For this entry we calculated the band gaps of 14 crystals of space group P1, using PBE as implemented in CP2K 2026.2. Unlike the other columns, the mean atomic mass is simply worked out from the formula.

| crystal | mean atomic mass (u) | band gap (eV) |
|---|---|---|
| Sn4S7O | 60 | 0.000 |
| Hf2NbWO8 | 63 | 0.000 |
| TaNb3As3P | 89 | 0.000 |
| NbWMo2Si4Ge4 | 73 | 0.000 |
| ZrHfCN | 74 | 0.000 |
| In6Sb2As2PN | 94 | 0.000 |
| Zr3HfS8 | 59 | 0.754 |
| Mg2Zn2Si4P5N3 | 31 | 1.110 |
| YGa9In2N12 | 46 | 1.177 |
| Y2Ga9InN12 | 45 | 1.279 |
| Al2Ga3InP6 | 47 | 1.596 |
| Mg2Zn2Si4P3N5 | 28 | 1.801 |
| ZrWO5 | 51 | 1.893 |
| NbVZnCdO7 | 39 | 2.837 |

Where the band gap is larger, the mean atomic mass is usually lower. For ZrWO5 and Mg2Zn2Si4P5N3 the rule breaks down. The band gap is 1.893 eV for ZrWO5 and 1.110 eV for Mg2Zn2Si4P5N3, while the mean atomic mass is 51 u for ZrWO5 and 31 u for Mg2Zn2Si4P5N3, so the mean atomic mass of ZrWO5 is higher. The 3 crystals that contain zinc have a mean band gap of 1.916 eV. The others average 0.609 eV.